### Calculated mean nearest-neighbour distance, density and formation energy of crystals of four elements

We calculated the mean nearest-neighbour distance, density and formation energy of 10 crystals of four elements. The method was PBE, and the runs were done in SIESTA. Keep in mind that the mean atomic mass is not computed. It is fixed by the formula.

| crystal | structure | mean nearest-neighbour distance (Å) | density (g/cm³) | mean atomic mass (u) | formation energy (eV/atom) |
|---|---|---|---|---|---|
| CoPt3Si2Ge2 | Pm | 2.428 | 11.49 | 105.7 | -0.490 |
| Al3GaAs2N2 | Fmm2 | 2.120 | 4.12 | 41.1 | -0.535 |
| Ni4Pt3IrSi8 | Pm | 2.356 | 9.29 | 77.3 | -0.571 |
| HfCoNiSi2 | C2 | 2.376 | 8.62 | 70.5 | -0.735 |
| Sb4PClO4 | C2/m | 2.333 | 5.64 | 61.7 | -0.815 |
| Zn2Cd2SO3 | P4/mmm | 2.231 | 6.63 | 54.5 | -1.038 |
| LuAl2GaS6 | R3 | 2.430 | 4.15 | 49.1 | -1.239 |
| TaNbAs2O10 | Pm | 1.786 | 5.03 | 41.7 | -1.724 |
| K2TiMoO6 | P4/mmm | 2.103 | 4.27 | 31.8 | -2.357 |
| Y2AlGaO6 | R-3 | 1.988 | 5.61 | 37.1 | -3.015 |

The mean nearest-neighbour distance and the mean atomic mass tend to move together. A larger mean nearest-neighbour distance usually comes with a higher mean atomic mass. There can be exceptions. Not every pair follows this. For LuAl2GaS6, the mean nearest-neighbour distance is 2.430 Å, above the 2.356 Å of Ni4Pt3IrSi8. But the mean atomic mass of LuAl2GaS6 is 49.1 u, which is lower than the 77.3 u of Ni4Pt3IrSi8. In the table, LuAl2GaS6 has the largest mean nearest-neighbour distance. That value is 2.430 Å. At the other end sits TaNbAs2O10, with 1.786 Å. CoPt3Si2Ge2 and LuAl2GaS6 almost match in mean nearest-neighbour distance: 2.428 Å against 2.430 Å. In mean atomic mass they differ clearly: 105.7 u against 49.1 u.